UPET 0.3.1 calculations at the PET-MAD-S 1.6 level gave the density and mean nearest-neighbour distance of 14 crystals of space group Amm2 shown in the table. The column of mean atomic mass is derived from the formula of each crystal rather than calculated.

```
crystal	mean atomic mass (u)	density (g/cm³)	mean nearest-neighbour distance (Å)
Ta3NbO10	56.8	5.489	1.867
CsGeIBr2	98.4	4.184	2.914
SrTiO3	36.7	5.100	2.072
TaNb5P6	69.3	7.221	2.541
ScGaB2N4	24.0	4.414	1.719
Al2Ga2Sb3P	73.7	4.561	2.529
HfTaSi	129.2	12.373	2.748
Ta3VS10	65.3	3.911	2.236
TiTaNb2Co4	81.3	9.894	2.535
Y4Al4SiGe3	59.1	4.875	2.766
TaVSb2O10	45.4	4.773	1.830
MgCd3Se4	84.7	4.993	2.615
ScNbGe2O6	37.9	4.625	1.903
Na4CrSO8	21.7	2.798	1.772
```

The mean nearest-neighbour distance ranges from 1.719 Å for ScGaB2N4 to 2.914 Å for CsGeIBr2. Crystals with a larger mean nearest-neighbour distance mostly also have a higher mean atomic mass. Y4Al4SiGe3 has a larger mean nearest-neighbour distance than TiTaNb2Co4 (2.766 Å against 2.535 Å), but its mean atomic mass is lower (59.1 u against 81.3 u).